### Crystals that contain vanadium: Young's modulus, Poisson's ratio, elastic constant C13 and volume per atom

The table below lists the Young's modulus, Poisson's ratio, elastic constant C13 and volume per atom of 17 crystals that contain vanadium, calculated with PET-OMat-S in UPET 0.3.1.

| crystal | Young's modulus (GPa) | Poisson's ratio | C13 (GPa) | volume per atom (Å³) |
|---|---|---|---|---|
| V2CoNiSi2 (R3m) | 238.71 | 0.279 | 113 | 13.4 |
| Hf2VN3 (I4/mmm) | 331.44 | 0.276 | 109 | 11.0 |
| Hf4VN3 (P6_3/mmc) | 212.89 | 0.298 | 106 | 13.6 |
| Nb3V2CN4 (R-3m) | 255.46 | 0.345 | 236 | 10.2 |
| VGa3O7 (R3m) | 132.31 | 0.328 | 102 | 12.5 |
| VAlCoCu (P4mm) | 171.32 | 0.314 | 143 | 12.4 |
| TaVP2 (P4/mmm) | 155.18 | 0.345 | 71 | 15.6 |
| VCu8 (I4/mmm) | 117.07 | 0.358 | 129 | 12.2 |
| Zr2V2SiGe (P4mm) | 140.82 | 0.341 | 87 | 16.7 |
| VGeO4 (I4_1md) | 300.46 | 0.272 | 157 | 10.0 |
| HfVCu2O4 (P4/mmm) | 111.89 | 0.401 | 132 | 10.6 |
| TaV2C3 (P-62c) | 383.06 | 0.283 | 161 | 10.0 |
| TaVC2 (P4/mmm) | 471.12 | 0.238 | 136 | 10.3 |
| Ti2V2Si4As3P (I4mm) | 234.42 | 0.221 | 75 | 14.9 |
| VSnBC (P3m1) | 85.98 | 0.340 | 17 | 13.2 |
| HfVWC2 (R3m) | 328.42 | 0.265 | 152 | 12.1 |
| TaVFe2 (P4/mmm) | 200.76 | 0.342 | 168 | 12.9 |

The elastic constant C13 ranged from 17 GPa for VSnBC to 236 GPa for Nb3V2CN4. In most cases, the crystals with the higher elastic constant C13 showed the smaller volume per atom. Against the tendency, TaVFe2 shows a higher elastic constant C13 than HfVCu2O4 (168 GPa vs. 132 GPa), while its volume per atom is larger (12.9 Å³ vs. 10.6 Å³).